Table of Young's modulus, maximum zone-centre phonon frequency without LO shift and Poisson's ratio for crystals that contain chlorine

Using VASP 6.6.1 at the LDA level, the Young's modulus, maximum zone-centre phonon frequency without LO shift and Poisson's ratio were obtained for 9 crystals that contain chlorine. They are listed below.

| crystal | structure | Young's modulus (GPa) | max. phonon at Γ, no LO shift (cm⁻¹) | Poisson's ratio |
|---|---|---|---|---|
| LiCl | rock salt | 67.15 | 231.7 | 0.227 |
| Li5Br2Cl3 | R-3m | 61.11 | 400.5 | 0.230 |
| Sr2NCl | R-3m | 88.81 | 402.0 | 0.256 |
| CsCl | CsCl type | 35.97 | 111.7 | 0.260 |
| CsBa2PCl2 | P-6m2 | 34.97 | 250.0 | 0.304 |
| Ba2NCl | R-3m | 56.73 | 371.8 | 0.317 |
| Cs2ICl | R-3m | 16.71 | 115.2 | 0.325 |
| Cs2Sn2Br3Cl3 | Cm | 28.34 | 211.9 | 0.330 |
| CuSbCl4 | P2/m | 29.93 | 287.7 | 0.375 |

Sr2NCl has the highest Young's modulus in the table (88.81 GPa) and Cs2ICl the lowest (16.71 GPa). The Young's modulus tends to fall as the Poisson's ratio rises.

CuSbCl4 and Cs2ICl go against this: CuSbCl4 has the higher Poisson's ratio (0.375 against 0.325), yet its Young's modulus is higher (29.93 GPa against 16.71 GPa). Splitting the table, the 4 crystals that contain caesium average 29.00 GPa in Young's modulus, while the others average 60.75 GPa. A similar Poisson's ratio need not mean a similar Young's modulus: Sr2NCl and CsCl have Poisson's ratios of 0.256 and 0.260 but Young's moduli of 88.81 GPa and 35.97 GPa.